Distance to the site's neighbours and change in volume per atom in a set of point defects in crystals that contain lead

The table lists 6 point defects in crystals that contain lead with their distance to the site's neighbours and change in volume per atom, calculated with r2SCAN+D3(BJ) in VASP.

```
crystal     crystal structure                      defect  mean distance to neighbours (Å)  change in volume (%)
Ag5Pb2O6                P-31m                      25% As                             1.86                  -3.4
CdPbTe2                   R3m  Au-doped, cell of 28 atoms                             2.69                  -1.6
PbI2                   P6_3mc                    12.5% Bi                             3.21                   0.8
PbO                    P4/nmm                    12.5% Ag                             2.13                  -1.4
Si3Sn2Pb3                P3m1                     16.7% P                             2.63                   0.7
Li4PbSe2I2             P4/mmm                      25% Sb                             2.76                   1.4
```

Comparing any two crystals, the one with the larger change in volume per atom usually has the larger distance to the site's neighbours too. For PbO with 12.5% Ag and Au-doped CdPbTe2, the change in volume per atom is -1.4 % and -1.6 %, and the distance to the site's neighbours is 2.13 Å and 2.69 Å. Here the crystal with the larger change in volume per atom has the smaller distance to the site's neighbours, against the tendency. Of all entries, Li4PbSe2I2 with 25% Sb has the largest change in volume per atom (1.4 %) and Ag5Pb2O6 with 25% As has the smallest (-3.4 %).